Here we look at 10 crystals of space group Pm. The table shows their bulk modulus, shear modulus and mean nearest-neighbour distance. We calculated these values with SevenNet-0, using SevenNet 0.13.0.

| crystal | bulk modulus (GPa) | shear modulus (GPa) | mean nearest-neighbour distance (Å) |
|---|---|---|---|
| ZrSi2GeO8 | 238.2 | 122 | 1.849 |
| W2GeSnO10 | 18.8 | 22 | 1.869 |
| Al6Sb2AsP3 | 69.0 | 28 | 2.430 |
| GdY3Al4O12 | 184.4 | 97 | 1.994 |
| Hg4Se3S | 42.9 | 9 | 2.657 |
| Co3Ni5Si3Ge5 | 149.9 | 37 | 2.333 |
| Ga6Sb2AsP3 | 56.3 | 22 | 2.433 |
| Si3Ge2SnN8 | 177.2 | 69 | 1.786 |
| Mn3Co4WP4 | 150.7 | 46 | 2.249 |
| B6Sb2AsP3 | 126.7 | 49 | 2.040 |

- A pattern appears when we sort by bulk modulus. As the bulk modulus becomes higher, the shear modulus mostly becomes higher. Some crystals may break the pattern.
- Be careful with this trend. For Hg4Se3S, the bulk modulus is 42.9 GPa and the shear modulus is 9 GPa. For W2GeSnO10, the bulk modulus is 18.8 GPa and the shear modulus is 22 GPa. Here the higher bulk modulus comes with a shear modulus that is lower.
- In B6Sb2AsP3 49 GPa, Al6Sb2AsP3 28 GPa, Ga6Sb2AsP3 22 GPa, the other elements stay the same. Only one element moves down a group. The shear modulus goes down at every step of this series.